## Computed densities of states near the Fermi level in crystals that contain carbon

The following 7 crystals that contain carbon are listed with their densities of states near the Fermi level, as calculated with PBE in the program VASP 6.6.1. The calculations start from structures that had already been relaxed with PBEsol. The mean atomic mass follows from the formula alone and does not come from the calculations.

| crystal | structure | mean atomic mass (u) | DOS within 0.2 eV of the Fermi level (states/eV per atom) |
|---|---|---|---|
| TiTaSnC | P3m1 | 89.9 | 0.787 |
| TiPb2C3 | P3m1 | 83.0 | 0.559 |
| Nb2CS | P6_3/mmc | 57.5 | 0.416 |
| Cd2ReC2 | Imm2 | 87.0 | 0.393 |
| Zr4CN3 | Cmmm | 52.4 | 0.270 |
| InCuB2C2 | P-3m1 | 37.3 | 0.184 |
| SiC | NiAs type | 20.0 | 0.116 |

The highest density of states near the Fermi level in the table belongs to TiTaSnC (0.787 states/eV per atom), the lowest to SiC (0.116 states/eV per atom). As a rule, the crystals with the higher density of states near the Fermi level are also those whose mean atomic mass is higher. One counterexample is TiPb2C3, whose density of states near the Fermi level of 0.559 states/eV per atom is higher than that of Cd2ReC2 (0.393 states/eV per atom), although its mean atomic mass, 83.0 u, is lower than the 87.0 u of Cd2ReC2.